## Density and mean nearest-neighbour distance across crystals of space group P-1

For 14 crystals of space group P-1 the density and mean nearest-neighbour distance were computed with SevenNet-l3i5+D3(BJ), using SevenNet, and the results are listed below.

```
crystal          density (g/cm³)  mean nearest-neighbour distance (Å)
CrBr2                        4.5                               2.5236
NbS2Br2                      4.4                               2.3950
K2AgAuO4                     5.9                               2.1733
Ca4Hf3SnO12                  6.6                               2.1287
Ca4HfSn3O12                  5.8                               2.1286
Hf2N2O                      10.7                               2.0578
Zr2HfTiO8                    6.0                               2.0238
ZrHfTi2O8                    5.9                               1.9833
Hf2SiSnO8                    7.8                               1.9127
SiGeSn2O8                    6.2                               1.8634
SiGe2SnO8                    6.0                               1.8492
Mg2B2O5                      2.9                               1.5092
CuH2SO5                      3.3                               1.3770
SnH22C16Br6N2F2              2.5                               1.3312
```

For these crystals, knowing the mean nearest-neighbour distance does not help much in guessing the density. Hf2N2O and Zr2HfTiO8 almost match in mean nearest-neighbour distance (2.0578 Å, 2.0238 Å), and still the density separates them clearly (10.7 g/cm³, 6.0 g/cm³). If you take only the 6 crystals that contain hafnium, their mean density is 7.1 g/cm³. For the others it is 4.5 g/cm³.